**Table of minimum optical phonon frequency and formation energy for crystals of space group R-3m**

The table lists minimum optical phonon frequency and formation energy for 18 crystals of space group R-3m, calculated at the PET-MAD-S 1.6 level with UPET 0.3.1. Unlike the other columns, the mean atomic mass follows directly from the formula.

| crystal | min. optical phonon at Γ (cm⁻¹) | formation energy (eV/atom) | mean atomic mass (u) |
|---|---|---|---|
| Ca2SbF | −139.5 | −1.966 | 55.23 |
| Na6AlGaF12 | −135.9 | −3.158 | 23.13 |
| K4AsF | −97.1 | −1.162 | 41.72 |
| NaInCl4 | −86.6 | −1.450 | 46.60 |
| GeSnTe2 | −60.4 | −0.139 | 111.63 |
| Zn6AsP3 | −37.1 | −0.089 | 56.01 |
| Zn5TeS4 | 13.8 | −0.593 | 58.27 |
| Ag3Au2 | 32.2 | −0.040 | 143.51 |
| Cd2TeSe | 36.3 | −0.519 | 107.85 |
| LiSn2As2 | 36.5 | −0.275 | 78.84 |
| Cu3Pt2 | 48.8 | −0.047 | 116.16 |
| ZnAl7 | 52.2 | 0.005 | 31.78 |
| Ca4Li2CdAg | 61.3 | −0.193 | 49.31 |
| MgZnSe2 | 64.4 | −0.983 | 61.91 |
| Hf5CN4 | 75.1 | −1.783 | 96.05 |
| SnP3 | 76.4 | −0.024 | 52.91 |
| Zr2Hf2C3N | 80.5 | −1.351 | 73.68 |
| Ti4NbN5 | 117.6 | −1.824 | 35.44 |

Sorting by minimum optical phonon frequency does not bring the formation energies into any clear order. The minimum optical phonon frequencies span −139.5 cm⁻¹ (Ca2SbF) to 117.6 cm⁻¹ (Ti4NbN5). Imaginary phonon frequencies appear in this table with a negative sign. A structure with such frequencies is not stable in this form.